This table covers 15 crystals of space group P3m1 that contain sulfur. For each, the effective hole mass, effective electron mass and lattice parameter a were computed with rev-vdW-DF2. VASP was used.

| crystal | hole mass (mₑ) | electron mass (mₑ) | a (Å) |
|---|---|---|---|
| Mo4TeSe4S3 | 1.1 | 0.61 | 3.28 |
| WMo2Se2S4 | 0.9 | 0.66 | 3.22 |
| WMoTe2S2 | 0.9 | 0.53 | 3.35 |
| WMoSe3S | 0.9 | 0.54 | 3.27 |
| ZrHfS4 | 0.8 | 0.66 | 3.64 |
| ZrSn3Se5S3 | 0.7 | 0.43 | 3.78 |
| ZrSn2SeS5 | 0.6 | 0.57 | 3.70 |
| HfSnSe2S2 | 0.6 | 0.47 | 3.72 |
| Sn4SeS7 | 0.5 | 0.35 | 3.71 |
| GaInS2 | 0.3 | 0.15 | 3.74 |
| Hf4SeS7 | 0.3 | 0.60 | 3.63 |
| Zr2Sn2Se7S | 0.3 | 0.42 | 3.80 |
| GaIn3S4 | 0.2 | 0.14 | 3.82 |
| Ga7InSe7S | 0.2 | 0.10 | 3.80 |
| Ga3InSe3S | 0.2 | 0.11 | 3.80 |

The effective electron mass and the lattice parameter a tend to move in opposite directions. A larger effective electron mass is mostly found with a smaller lattice parameter a. ZrHfS4 is an exception. Its effective electron mass is larger than that of WMoSe3S (0.66 mₑ against 0.54 mₑ). Yet its lattice parameter a, 3.64 Å, is larger than that of WMoSe3S, 3.27 Å. A mean effective electron mass of 0.12 mₑ is obtained for the 4 crystals that contain indium. The remaining crystals give 0.53 mₑ.